To get a feel for how such data can be read, we start from a table of 6 crystals that contain yttrium. Their band gaps were calculated with PBE in CP2K 2026.2. Before these calculations, the crystal structures had already been relaxed with a different method, r2SCAN. The mean atomic mass in the table is not a result of the calculations. It follows directly from the chemical formula.

| crystal | mean atomic mass (u) | band gap (eV) |
|---|---|---|
| Y2PTe2S (P-3m1) | 83 | 0.0 |
| Y2Ti2O7 (Fd-3m) | 35 | 2.8 |
| Y2Zr2O7 (Fd-3m) | 43 | 2.9 |
| Y2Ge2O7 (Fd-3m) | 40 | 3.3 |
| Y2Hf2O7 (Fd-3m) | 59 | 3.5 |
| YNbO4 (Imm2) | 41 | 3.8 |

Of all the crystals listed, YNbO4 has the largest band gap (3.8 eV) and Y2PTe2S the smallest (0.0 eV). If we compare the band gap with the mean atomic mass, no clear pattern appears in these data. If we follow one element down its group while keeping everything else fixed, as in Y2Ti2O7 2.8 eV, Y2Zr2O7 2.9 eV, Y2Hf2O7 3.5 eV, the band gap goes up at each step.